### Calculated density and volume per atom for crystals that contain zinc

For 9 crystals that contain zinc, we calculated the density and volume per atom with LDA, running CP2K. Here is what came out.

\begin{tabular}{lrr}
\hline
crystal & density (g/cm³) & volume per atom (Å³) \\
\hline
ZnGeP2 (I-42d) & 4.328 & 19.2 \\
Mg2ZnCdTe4 (P3m1) & 4.826 & 31.7 \\
ZnAg2SnS4 (I-42m) & 5.071 & 21.6 \\
ZnSnTe2 (P-4m2) & 5.323 & 34.3 \\
MgZnSe2 (P4/mmm) & 5.398 & 19.0 \\
Zn5Al3 (F222) & 5.830 & 14.5 \\
ZrZnO3 (R3c) & 6.012 & 11.3 \\
ZnNi2O4 (spinel) & 6.244 & 9.4 \\
ZnCdO2 (P-4m2) & 6.459 & 13.5 \\
\hline
\end{tabular}

As a rough rule here, the larger the volume per atom, the lower the density. ZnSnTe2 and ZnGeP2 go against this. The volume per atom of ZnSnTe2 is larger (34.3 Å³ versus 19.2 Å³), but its density, 5.323 g/cm³, is higher than the 4.328 g/cm³ of ZnGeP2. The higher density of ZnSnTe2 comes entirely from the mass of its atoms. They average 109.8 u, against 50.0 u in ZnGeP2, which outweighs the larger volume per atom of ZnSnTe2. ZnGeP2 and MgZnSe2 have almost the same volume per atom (19.2 Å³ and 19.0 Å³), but their density differs clearly, 4.328 g/cm³ against 5.398 g/cm³. The density ranges from 4.328 g/cm³ for ZnGeP2 up to 6.459 g/cm³ for ZnCdO2.